This page gathers Fermi velocity, volume per atom and density of states near the Fermi level for 8 crystals of three elements. None of these numbers are measured. They come from PBEsol+SOC calculations run in VASP. The mean atomic mass in the table is not a calculated result. It follows directly from the formula.

```
crystal  structure  mean Fermi velocity (×10⁵ m/s)  mean atomic mass (u)  volume per atom (Å³)  DOS within 0.2 eV of the Fermi level (states/eV per atom)
LiY2Ru     Heusler                             4.5                 71.46                  20.2                                                      0.634
Mo2SbAs      P-6m2                             4.7                 97.15                  17.4                                                      0.561
Mo2AsN       P-6m2                             4.5                 70.21                  12.6                                                      0.543
LiIn2Ru    Heusler                             6.3                 84.41                  16.6                                                      0.491
LiRuPb2    Heusler                             4.5                130.60                  18.7                                                      0.484
Mo2AsP       P-6m2                             5.7                 74.45                  14.9                                                      0.431
LiGa2Ru    Heusler                             7.1                 61.86                  13.4                                                      0.409
Mo2BAs       P-6m2                             4.3                 69.41                  13.3                                                      0.382
```

The volume per atom ranges from 12.6 Å³ for Mo2AsN up to 20.2 Å³ for LiY2Ru. On the whole, a larger volume per atom goes with a higher mean atomic mass in this table. Expect some exceptions. Compare LiY2Ru with Mo2SbAs: LiY2Ru has a larger volume per atom (20.2 Å³ versus 17.4 Å³), and still its mean atomic mass of 71.46 u is lower than the 97.15 u of Mo2SbAs. Likewise, LiGa2Ru and Mo2AsN do not follow the pattern. Although the volume per atom of LiGa2Ru (13.4 Å³) is larger than that of Mo2AsN (12.6 Å³), the mean atomic mass of LiGa2Ru (61.86 u) is lower than that of Mo2AsN (70.21 u). Crystals that contain molybdenum (4 of them) have a mean volume per atom of 14.6 Å³, whereas the other crystals average 17.2 Å³.